Films with (100) faces that contain oxygen: band gap and surface energy

Below are 19 films with (100) faces that contain oxygen. For each, band gap and surface energy were computed with PBEsol in the unnamed code.

```
crystal         crystal structure    film  band gap (eV)  surface energy (J/m²)
Mg3Zn2O5(100)                C2/m   8.6 Å           0.00                   2.67
ZrHf3O8(100)                 Cmmm   3.4 Å           0.00                   2.11
MgZn4O5(100)                 C2/m   4.3 Å           0.00                   1.97
SiGeO4(100)                  C2/m   4.4 Å           0.00                   1.93
Ca2SnO4(100)                 Pbam  11.5 Å           1.84                   1.60
TiO2(100)                  P2_1/c   9.4 Å           2.34                   1.21
ThSeO(100)                 P4/nmm  10.0 Å           1.29                   1.15
Sr2TiO4(100)               I4/mmm   7.7 Å           2.40                   1.02
SrCaO4(100)                  I422   7.3 Å           2.37                   1.01
SrCaTi2O6(100)              I-42m  10.8 Å           2.64                   1.01
BaScIO2(100)                 Cmcm   6.0 Å           2.22                   0.87
VMnO4(100)                   Cmmm   9.4 Å           0.00                   0.86
TiNbO4(100)                 I-4m2   5.9 Å           0.00                   0.80
Ba2IrO4(100)               I4/mmm   4.0 Å           0.00                   0.80
TiVO4(100)                P-42_1m   6.8 Å           0.00                   0.79
Ag2GeO3(100)                 Pmmn   7.6 Å           0.00                   0.68
ZnO(100)                 P4_2/mnm   8.3 Å           1.11                   0.67
Al2In2S5O(100)                 C2   4.5 Å           0.72                   0.53
HgSO4(100)                 Pmn2_1   9.8 Å           1.46                   0.32
```

In this table the band gap neither rises nor falls with the surface energy in any clear way. The surface energy of BaScIO2(100) is 0.87 J/m², that of VMnO4(100) is 0.86 J/m², nearly the same. The band gap is 2.22 eV for BaScIO2(100) but 0.00 eV for VMnO4(100).